For 15 crystals that contain carbon, the volume per atom and density were calculated with PBE using the unnamed code, and the results are collected in the table. The column for mean atomic mass was filled in from the formulas, not from the calculations.

```
crystal         structure  volume per atom (Å³)  mean atomic mass (u)  density (g/cm³)
H6C2SO2              Cmcm                 11.30                   8.6              1.3
MgC              P6_3/mmc                 12.37                  18.2              2.4
Mg2C3                Fmm2                 11.14                  16.9              2.5
SiC3               I4/mmm                  9.03                  16.0              2.9
SiC                   P-4                 10.50                  20.0              3.2
RuC2               P6/mmm                 16.06                  41.7              4.3
Ti4C                Pm-3m                 15.13                  40.7              4.5
CaSbC              P4/nmm                 20.20                  57.9              4.8
ZrC                    Pm                 14.01                  51.6              6.1
BePtC3   cubic perovskite                 12.66                  48.0              6.3
ZrC2               P6/mmm                  9.79                  38.4              6.5
Ti5WC6              P-3m1                 10.21                  41.3              6.7
Ru2C               P6/mmm                 14.09                  71.4              8.4
W2MoC4              P-6m2                 10.24                  73.1             11.9
W2C             CdI2 type                 12.65                 126.6             16.6
```

A higher mean atomic mass tended to go with a higher density in this set. The tendency did not hold for CaSbC and Ti5WC6. Although the mean atomic mass of CaSbC was higher (57.9 u, compared with 41.3 u), its density came out lower (4.8 g/cm³, compared with 6.7 g/cm³). Since density is mean atomic mass over volume per atom, the larger volume per atom of CaSbC (20.20 Å³, compared with 10.21 Å³ for Ti5WC6) made it the less dense of the two despite its heavier atoms. Of the crystals in the table, W2C had the highest density, at 16.6 g/cm³, and H6C2SO2 the lowest density, at 1.3 g/cm³. Among the crystals in the table, 3 contain tungsten. Their mean density came to 11.7 g/cm³, while the remaining crystals averaged 4.4 g/cm³.